## Crystals that contain indium: calculated formation energy and mean nearest-neighbour distance

Using UPET at the PET-MAD-S 1.6+D3(BJ) level, we calculated the formation energy and mean nearest-neighbour distance of 8 crystals that contain indium. The results are tabulated below.

\begin{tabular}{lrr}
\hline
crystal & formation energy (eV/atom) & mean nearest-neighbour distance (Å) \\
\hline
In6SbAs5 (P3m1) & -0.329 & 2.6401 \\
AlGaInSb3 (P3m1) & -0.198 & 2.6759 \\
In5Sb2P3 (R3m) & -0.247 & 2.6090 \\
AlIn6As7 (R3m) & -0.388 & 2.5847 \\
AlGaInAs3 (P3m1) & -0.447 & 2.4714 \\
AlInAsP (Pmn2\_1) & -0.500 & 2.4338 \\
YInN2 (P-3m1) & -1.050 & 2.3694 \\
GaIn3Se3S (P3m1) & -0.681 & 2.5705 \\
\hline
\end{tabular}

The largest mean nearest-neighbour distance in the table belongs to AlGaInSb3, at 2.6759 Å, and the smallest to YInN2, at 2.3694 Å. The mean nearest-neighbour distance and the formation energy broadly move together: crystals with a larger mean nearest-neighbour distance mostly show a higher formation energy. For In6SbAs5 and In5Sb2P3 the pattern is reversed: In6SbAs5 has the larger mean nearest-neighbour distance (2.6401 Å vs 2.6090 Å) but the lower formation energy (-0.329 eV/atom vs -0.247 eV/atom).